**Crystals of space group P-43m: computed lattice parameter a and effective hole mass**

Listed are 6 crystals of space group P-43m with their lattice parameter a and effective hole mass, all calculated with SCAN as implemented in GPAW 26.7.0.

```
crystal    a (Å)  hole mass (mₑ)
GaAl3N4   4.4119             0.6
Be4SeS3   4.9435             0.4
Zn4SeS3   5.4379             0.4
ZnCd3S4   5.7291             0.4
Cd4SeS3   5.9191             0.3
ZnCd3Te4  6.3971             0.2
```

GaAl3N4 has the largest effective hole mass in the table (0.6 mₑ), and ZnCd3Te4 has the smallest effective hole mass (0.2 mₑ). In general, the lattice parameter a is smaller where the effective hole mass is larger.